Below are the density of states near the Fermi level and outward shift of the neighbours of 14 point defects in crystals that contain cobalt. All values come from PBEsol calculations run in the unnamed code.

| crystal | crystal structure | defect | DOS within 0.4 eV of the Fermi level (states/eV per atom) | mean outward shift of neighbours (Å) |
|---|---|---|---|---|
| Co3NiSi8 | Cmmm | Co vacancy (site 1 of 2), cell of 23 atoms | 0.27 | -0.030 |
| TiCoF6 | Fm-3m | Co vacancy, cell of 31 atoms | 0.34 | 0.105 |
| Al2Co3GeO8 | Imm2 | Co vacancy (4-fold site), cell of 27 atoms | 0.36 | 0.110 |
| TiAl5Co | P4/mmm | Ti vacancy, cell of 27 atoms | 0.39 | -0.023 |
| CoIrSiGe | P2_1 | Ir-on-Co antisite, cell of 32 atoms | 0.40 | 0.048 |
| TiCo2NiSi5 | Imm2 | Ti vacancy, cell of 35 atoms | 0.44 | -0.040 |
| Al3CoNi2 | P-3m1 | Ni vacancy, cell of 35 atoms | 0.56 | -0.073 |
| CaZrCo4Si4 | C2/m | Si-on-Co antisite (site 1 of 2), cell of 30 atoms | 0.58 | 0.129 |
| LiSc2Co | Heusler | Sc-on-Li antisite, cell of 32 atoms | 0.70 | 0.094 |
| Fe6CoPt | R-3m | Pt vacancy, cell of 31 atoms | 0.78 | -0.072 |
| TaCo3Ni3Mo | Amm2 | Ta-on-Co antisite (site 1 of 2), cell of 32 atoms | 0.82 | 0.067 |
| FeCo | P2_1/m | Fe-on-Co antisite, cell of 32 atoms | 0.93 | 0.002 |
| CoNiPd | P3m1 | Ni vacancy, cell of 26 atoms | 1.21 | -0.011 |
| NbCo4Pt | F-43m | Pt vacancy, cell of 23 atoms | 1.37 | -0.009 |

The largest outward shift of the neighbours in the table belongs to the Si-on-Co antisite in CaZrCo4Si4, at 0.129 Å, and the smallest to the Ni vacancy in Al3CoNi2, at -0.073 Å. Within this table, the outward shift of the neighbours does not follow the density of states near the Fermi level in any clear way.